In this section we turn to 7 crystals of three elements, whose effective hole mass and minimum direct gap were calculated with LDA using CP2K 2026.2 and are set out in the table below. It should be said that the structures were not relaxed in these calculations but had been relaxed beforehand with r2SCAN+rVV10. The mean atomic mass is listed alongside the calculated values, although it follows simply from the composition given by the formula.

```
crystal  structure  mean atomic mass (u)  hole mass (mₑ)  minimum direct gap (eV)
ScInTe3     Cmc2_1                   109             0.4                    0.459
Y2Ge2O5      P-3m1                    45             1.6                    0.796
B2PN          C2/m                    17             0.5                    1.094
Hg2MoO4       C2/c                    80             0.5                    1.602
GeSn3O4         Cm                    62             0.8                    1.660
GaBN2        P-62m                    27             1.1                    2.223
AlBN2         Pmm2                    16             1.7                    2.958
```

The largest effective hole mass in the table belongs to AlBN2 and the smallest to ScInTe3, the two values being 1.7 mₑ and 0.4 mₑ. The effective hole mass and the mean atomic mass tend to run in opposite directions: where the effective hole mass is larger, the mean atomic mass is mostly lower. A departure from this tendency is seen for Y2Ge2O5 and B2PN. Of the two, Y2Ge2O5 has the larger effective hole mass, 1.6 mₑ compared with 0.5 mₑ, whereas its mean atomic mass, 45 u, is higher than the 17 u of B2PN.